**Calculated values for films that contain aluminium, surface energy and minimum direct gap**

For 10 films that contain aluminium we calculated the surface energy and minimum direct gap with PBEsol, using GPAW. The results are collected in the table below.

```
crystal,crystal structure,film,surface energy (J/m²),minimum direct gap (eV)
TaAlO4(110),I4_1md,4.6 Å,1.2,3.94
LiAlS2(11-20),R3m,7.5 Å,0.4,2.63
AlCuS2(110),I-42d,7.4 Å,0.6,1.96
Al3SbAs2(11-20),P3m1,4.1 Å,0.6,1.85
AlAs(110),zinc blende,18.1 Å,0.8,1.45
GaAlAs2(110),I-42d,10.0 Å,0.8,1.25
AlInSbAs(11-20),R3m,8.7 Å,0.6,0.99
AlIn4As3P2(100),C2,14.0 Å,0.9,0.99
Al4Sb2AsP(010),Cm,10.4 Å,0.7,0.82
Al4BSb5(100),Imm2,8.4 Å,0.6,0.46
```

Of the crystals listed, TaAlO4(110) has the highest surface energy (1.2 J/m²) and LiAlS2(11-20) has the lowest surface energy (0.4 J/m²). Knowing the surface energy of a crystal in this set does not tell you much about its minimum direct gap.